Table: band gap and formation energy for crystals that contain oxygen

Below are the band gap and formation energy of 9 crystals that contain oxygen. None of these numbers comes from experiment. They were all calculated in GPAW 26.7.0 at the PBEsol level.

```
crystal,structure,band gap (eV),formation energy (eV/atom)
Ta3MoO6,R3,0.0,-2.0846
TaZn2AlO6,Fm-3m,0.0,-1.8457
Ba2ZrNb3Pb2O12,I4mm,0.0,-2.6061
TiO,WC type,0.0,-2.6002
Zr2SiGeO8,Pmmm,1.4,-2.6646
ZrSiGe2O6,Pmm2,1.6,-2.1079
Ba2CeZrO6,P4/mmm,2.3,-3.2464
Sr2ScTaO6,C2/c,3.4,-3.2776
LaY3O6,R32,4.2,-3.5680
```

The band gap and the formation energy tend to move in opposite directions in this table. A crystal with a larger band gap will most often have a lower formation energy. A few may break the pattern. Not every pair follows the trend. For ZrSiGe2O6 the band gap is 1.6 eV and the formation energy is −2.1079 eV/atom. For Ba2ZrNb3Pb2O12 they are 0.0 eV and −2.6061 eV/atom. So ZrSiGe2O6 has the larger band gap, but its formation energy is higher. Which crystal has the highest formation energy? It is TaZn2AlO6, at −1.8457 eV/atom. The lowest belongs to LaY3O6, at −3.5680 eV/atom.